Calculated surface energy and mean nearest-neighbour distance of films that contain hafnium

For each of 10 films that contain hafnium, the surface energy and mean nearest-neighbour distance were calculated with PET-OMat-S using UPET and are given in the table below.

| crystal | crystal structure | film | surface energy (J/m²) | mean nearest-neighbour distance (Å) |
|---|---|---|---|---|
| HfTiN2(110) | P4/mmm | 11.1 Å | 1.1 | 2.161 |
| HfTi2(100) | C2/m | 10.6 Å | 1.8 | 2.848 |
| HfVSi4(010) | Amm2 | 3.6 Å | 1.8 | 2.466 |
| ZrHf2Ta3N6(10-10) | P-62m | 13.7 Å | 2.1 | 2.166 |
| HfC(001) | rock salt | 11.6 Å | 1.7 | 2.280 |
| HfMoCN(11-20) | P3m1 | 4.5 Å | 2.4 | 2.064 |
| HfTiO4(100) | I-4m2 | 3.9 Å | 0.6 | 1.903 |
| SrHfSb2(11-20) | R-3m | 4.2 Å | 0.5 | 2.950 |
| HfO2(100) | P4_2/nmc | 5.4 Å | 1.8 | 2.061 |
| ZrHfSn(10-10) | P-62m | 13.3 Å | 1.7 | 2.931 |

The extremes of mean nearest-neighbour distance are 2.950 Å for SrHfSb2(11-20) and 1.903 Å for HfTiO4(100). Sorting by surface energy gives no clear ordering of the mean nearest-neighbour distance.